Table of minimum direct gap, ionisation energy and electron affinity for films that contain aluminium

Using GPAW and r2SCAN+D3(BJ), we obtained the minimum direct gap, ionisation energy and electron affinity of 14 films that contain aluminium, listed in the table that follows. We used structures that had previously been relaxed with PBEsol.

| crystal | crystal structure | film | minimum direct gap (eV) | ionisation energy (eV) | electron affinity (eV) |
|---|---|---|---|---|---|
| AlGa4As5(100) | Imm2 | 8.1 Å | 1.340 | 5.327 | 3.986 |
| AlP(11-20) | wurtzite | 7.7 Å | 2.201 | 6.149 | 3.947 |
| Li2AlAuAs2(11-20) | R3m | 8.5 Å | 1.171 | 4.189 | 3.398 |
| Al2Ga2In2Sb3As3(100) | – | 8 Å, Sb at the surface | 0.754 | 4.534 | 3.967 |
| AlGa2As3(11-20) | P3m1 | 6.0 Å | 0.815 | 5.375 | 4.891 |
| AlInP2(11-20) | R3m | 8.0 Å | 2.035 | 5.790 | 4.057 |
| AlGaInN3(100) | P2_1 | 9.8 Å | 1.786 | 5.616 | 3.830 |
| Al2GaAs3(100) | I-4m2 | 10.1 Å | 1.547 | 5.486 | 4.429 |
| GaAlP2(11-20) | R3m | 7.7 Å | 1.985 | 5.863 | 4.258 |
| AlIn2P3(010) | Imm2 | 18.2 Å | 1.940 | 5.531 | 3.996 |
| InAlN2(110) | I-42d | 10.0 Å | 1.599 | 5.512 | 4.126 |
| Al3AsP2(11-20) | P3m1 | 9.8 Å | 1.333 | 5.834 | 4.641 |
| Al2Ga2In2As3P3(100) | – | 8 Å, P at the surface | 1.486 | 5.461 | 4.096 |
| Al2GaAs2P(11-20) | P3m1 | 5.9 Å | 0.702 | 5.604 | 5.021 |

Crystals with a higher ionisation energy mostly show a larger minimum direct gap too, although not every pair need follow this. Al2GaAs2P(11-20) and AlGa4As5(100) run against this pattern. Al2GaAs2P(11-20) has the higher ionisation energy (5.604 eV vs. 5.327 eV), and still its minimum direct gap, 0.702 eV, is smaller than the 1.340 eV found for AlGa4As5(100). The tendency also fails for Al3AsP2(11-20) compared with AlIn2P3(010). The ionisation energy of Al3AsP2(11-20) is higher (5.834 eV against 5.531 eV), and yet its minimum direct gap is smaller than that of AlIn2P3(010) (1.333 eV against 1.940 eV).